Calculations with PBEsol in VASP gave the bulk modulus, shear modulus and basal-plane thermal expansion coefficient at 300 K of 12 crystals of space group P3m1 that contain antimony, which are collected in the table. It should be recorded that calculations of this type do not settle whether the crystals can be made, and some have not been made.

| crystal | bulk modulus (GPa) | shear modulus (GPa) | basal-plane thermal expansion coefficient at 300 K (×10⁻⁶/K) |
|---|---|---|---|
| Al4Sb3As | 56.8 | 29 | 3.59 |
| AlBSbP | 91.0 | 58 | 3.95 |
| AlInSbAs | 54.2 | 26 | 4.24 |
| AlGa2SbP2 | 70.9 | 39 | 4.30 |
| In4SbAs3 | 51.1 | 23 | 4.38 |
| AlB2SbP2 | 107.1 | 73 | 4.56 |
| GaAlSb2 | 52.8 | 29 | 4.64 |
| In2SbAs | 47.8 | 22 | 4.73 |
| AlGa2Sb3 | 52.5 | 30 | 5.22 |
| Ga4SbAs3 | 63.3 | 37 | 5.99 |
| Ga2SbP | 63.0 | 36 | 6.33 |
| NaLi5Sb2 | 27.5 | 21 | 24.82 |

Among these crystals the shear modulus is highest for AlB2SbP2 (73 GPa) and lowest for NaLi5Sb2 (21 GPa). A higher shear modulus mostly goes together with a higher bulk modulus in this table. An exception is found in AlGa2Sb3 and AlInSbAs: the shear modulus of AlGa2Sb3 is higher (30 GPa against 26 GPa), but its bulk modulus of 52.5 GPa is lower than the 54.2 GPa of AlInSbAs.